Values of Poisson's ratio and shear modulus for a set of crystals that contain magnesium

Each row of the table is one of 14 crystals that contain magnesium. The Poisson's ratio and shear modulus are given for each. The calculations used HISS and were run in the unnamed code.

```
crystal,structure,Poisson's ratio,shear modulus (GPa)
BaMgAl3,I-4m2,0.18,39.75
BaMgGa3,I-4m2,0.18,37.90
MgS,wurtzite,0.34,21.59
Mg2Sc6O,Fm-3m,0.22,46.20
Mg3ZnSi2,Pn-3m,0.20,46.69
MgZnS2,P3m1,0.33,27.14
MgAg2SiSe4,I-42m,0.36,17.20
MgCuAgSiSe4,I-4,0.34,21.64
Mg2Sc6N,Fm-3m,0.20,49.74
Mg2Sc6C,Fm-3m,0.21,47.08
Mg2AlAgSe4,I-42m,0.34,18.98
Mg2GaAgTe4,I-42m,0.33,15.96
BaMgSi3,I-4m2,0.39,12.82
MgCu2SiSe4,I-42m,0.32,27.08
```

The Poisson's ratio and the shear modulus tend to move in opposite directions in this table. A crystal with a higher Poisson's ratio will most often have a lower shear modulus. A few may break the pattern. Here is a case that breaks the rule. Mg2Sc6C has a Poisson's ratio of 0.21, BaMgGa3 one of 0.18. So the Poisson's ratio is higher for Mg2Sc6C. Its shear modulus is 47.08 GPa, though, and that is higher than 37.90 GPa for BaMgGa3. We see the same kind of exception for MgS and Mg2GaAgTe4. The Poisson's ratio is higher for MgS (0.34) than for Mg2GaAgTe4 (0.33). The shear modulus does not follow. It is higher for MgS (21.59 GPa) than for Mg2GaAgTe4 (15.96 GPa). In this set, Mg2Sc6N has the highest shear modulus: 49.74 GPa. BaMgSi3 lies at the other end, with 12.82 GPa. Now group the crystals. Take the 3 that contain scandium. Their shear modulus averages 47.67 GPa. For the rest, the average is 26.07 GPa.